## Table of density, formation energy and lattice parameter a for crystals of space group P4/nmm that contain bismuth

Using VASP with r2SCAN, we calculated the density, formation energy and lattice parameter a of 13 crystals of space group P4/nmm that contain bismuth. Here are the numbers.

| crystal | density (g/cm³) | formation energy (eV/atom) | a (Å) |
|---|---|---|---|
| CaMgBiF | 5.430 | -1.95 | 4.39 |
| CaCdBiF | 6.924 | -1.78 | 4.39 |
| CsZnBi | 6.259 | -0.34 | 4.92 |
| CaZnBiF | 6.634 | -1.78 | 4.23 |
| Gd2BiN | 9.236 | -1.45 | 4.60 |
| In2BiN | 8.560 | 0.23 | 4.44 |
| BaNaHfBiO6 | 7.501 | -2.49 | 5.85 |
| BaNaZrBiO6 | 6.375 | -2.45 | 5.89 |
| Lu2BiN | 10.853 | -1.45 | 4.44 |
| MgInBi | 6.712 | -0.14 | 4.92 |
| CuBiSeO | 8.826 | -0.74 | 3.92 |
| ThBi2 | 11.160 | -0.68 | 4.54 |
| MgHgBi | 9.130 | -0.10 | 4.68 |

For this set of crystals, knowing the density tells us little about the lattice parameter a. The largest lattice parameter a in the table belongs to BaNaZrBiO6 (5.89 Å), and the smallest to CuBiSeO (3.92 Å).

Whether all of these crystals can be made is not something these calculations show, and a few exist only on paper.